Table of computed minimum direct gaps for crystals that contain oxygen

We compute the minimum direct gaps of 17 crystals that contain oxygen with AK13, using VASP 6.6.1, and collect the results in the table below. The crystal structures come from a prior relaxation with r2SCAN. The mean atomic mass column reflects the composition only and is not a result of the calculations.

| crystal | mean atomic mass (u) | minimum direct gap (eV) |
|---|---|---|
| Pb3O4 (Pbam) | 98 | 2.093 |
| SnPbO3 (R-3) | 75 | 4.338 |
| BaSnO3 (R-3) | 61 | 4.455 |
| PbTiO3 (P4mm) | 61 | 2.972 |
| Al2AgAuO4 (P-6m2) | 53 | 2.564 |
| GaAgO2 (R-3m) | 52 | 2.542 |
| MgCd2O3 (P-3m1) | 50 | 1.716 |
| BaTiO3 (P4mm) | 47 | 2.623 |
| Ca3HfSnO7 (I4mm) | 44 | 4.611 |
| Ge3SnO8 (Pmmm) | 39 | 2.111 |
| Ca3HfTiO7 (I4mm) | 38 | 2.526 |
| Al2CuAgO4 (P-6m2) | 36 | 2.327 |
| MgZn2O3 (P-3m1) | 34 | 2.928 |
| ScNbO4 (P2/c) | 34 | 3.813 |
| TiGe3O8 (Pmmm) | 33 | 1.938 |
| SiGe3O8 (Pmmm) | 31 | 3.290 |
| ScAsO4 (Cmmm) | 31 | 1.865 |

The minimum direct gap and the mean atomic mass show no clear relation in this table. For the 4 entries that contain tin, the average minimum direct gap comes to 3.879 eV, while the remaining entries average 2.554 eV.

Although the minimum direct gap of Pb3O4 (2.093 eV) is close to that of Ge3SnO8 (2.111 eV), their mean atomic mass differs clearly, at 98 u and 39 u. Of all entries, Ca3HfSnO7 shows the largest minimum direct gap, at 4.611 eV, while MgCd2O3 shows the smallest minimum direct gap, at 1.716 eV.